### Results for single layers that contain sulfur: electron affinity and mean nearest-neighbour distance

Calculated values of electron affinity and mean nearest-neighbour distance follow for 14 single layers that contain sulfur. Method: PBEsol. Program: VASP.

| crystal | electron affinity (eV) | mean nearest-neighbour distance (Å) |
|---|---|---|
| CoPS4 | 4.93 | 2.0871 |
| Sn3S2O4 | 4.73 | 2.2032 |
| BiPS3 | 4.87 | 2.3460 |
| W3Se2S4 | 3.62 | 2.4252 |
| TiPtSe2S2 | 5.13 | 2.4375 |
| GaBiS3 | 4.31 | 2.4439 |
| GaIn2Se2S | 4.46 | 2.5129 |
| HfS2 | 5.18 | 2.5267 |
| Hf4Se3S5 | 5.22 | 2.5539 |
| HfSnSeS3 | 6.20 | 2.5641 |
| In2SeS | 4.42 | 2.5798 |
| Zr8Te3Se5S8 | 5.10 | 2.6068 |
| GeSn3Se7S | 5.45 | 2.6112 |
| Bi2Sb2Te4SeS | 4.45 | 2.9213 |

No clear pattern links the mean nearest-neighbour distance to the electron affinity among these crystals. The 3 crystals that contain hafnium have a mean electron affinity of 5.53 eV. The others average 4.68 eV.